## Calculated work function and surface energy of films with (110) faces that contain lithium

Below are 6 films with (110) faces that contain lithium. Their work function and surface energy were calculated with PBEsol. The program was the unnamed code.

<table>
<tr><th>crystal</th><th>crystal structure</th><th>film</th><th>work function (eV)</th><th>surface energy (J/m²)</th></tr>
<tr><td>LiMnPd2(110)</td><td>Heusler</td><td>6.4 Å</td><td>4.319</td><td>1.474</td></tr>
<tr><td>LiIn2Ru(110)</td><td>Heusler</td><td>11.4 Å</td><td>4.257</td><td>1.092</td></tr>
<tr><td>Li7Sn2(110)</td><td>Cmmm</td><td>11.9 Å</td><td>3.774</td><td>1.087</td></tr>
<tr><td>Li2CdAg(110)</td><td>F-43m</td><td>6.9 Å</td><td>3.681</td><td>0.837</td></tr>
<tr><td>LiGaAu(110)</td><td>half-Heusler</td><td>14.9 Å</td><td>3.358</td><td>0.705</td></tr>
<tr><td>Li(110)</td><td>bcc</td><td>9.7 Å</td><td>3.324</td><td>0.515</td></tr>
</table>

Sort the crystals by surface energy and by work function. The two orders are the same, without exception. The highest surface energy in the table belongs to LiMnPd2(110), at 1.474 J/m². The lowest belongs to Li(110), at 0.515 J/m².